**Crystals that contain indium and their volume per atom, Debye temperature, density of states near the Fermi level and bulk modulus**

The table below lists the volume per atom, Debye temperature, density of states near the Fermi level and bulk modulus of 11 crystals that contain indium, all calculated at the PBEsol level with VASP 6.6.1.

\begin{tabular}{lrrrrr}
\hline
crystal & structure & volume per atom (Å³) & elastic Debye temperature (K) & DOS within 0.2 eV of the Fermi level (states/eV per atom) & bulk modulus (GPa) \\
\hline
Sc3InC & Pm-3m & 18.30 & 535 & 0.2 & 105.5 \\
AlIn2AsN2 & Imm2 & 17.15 & 368 & 0.0 & 109.1 \\
InBSbN & R3m & 17.14 & 350 & 0.1 & 96.1 \\
InCuPd2 & I4/mmm & 14.95 & 301 & 0.2 & 163.5 \\
AlIn2SbP2 & P-3m1 & 21.11 & 272 & 0.4 & 75.3 \\
In2BSb2P & I-4m2 & 25.48 & 258 & 0.1 & 63.5 \\
AlIn2As3 & P-3m1 & 21.13 & 239 & 0.5 & 76.0 \\
ZrIn3 & Cu3Au type & 21.83 & 197 & 0.6 & 83.7 \\
Ga2InBi2As & I-4m2 & 30.39 & 178 & 0.1 & 45.4 \\
TmInAu2 & Heusler & 20.34 & 157 & 2.5 & 92.5 \\
In2Au & CdI2 type & 22.45 & 136 & 0.4 & 53.4 \\
\hline
\end{tabular}

Taken as a whole, the table shows the bulk modulus increasing with the Debye temperature, albeit not in every case. Compare In2BSb2P with TmInAu2. With 258 K against 157 K, In2BSb2P has a higher Debye temperature, yet its bulk modulus of 63.5 GPa is lower than the 92.5 GPa of TmInAu2. The tendency is also broken by Sc3InC and InCuPd2. Of the two, Sc3InC has the higher Debye temperature, 535 K as against 301 K, while its bulk modulus (105.5 GPa) is nonetheless lower than that of InCuPd2 (163.5 GPa). The extremes of Debye temperature are found in Sc3InC (535 K) and In2Au (136 K).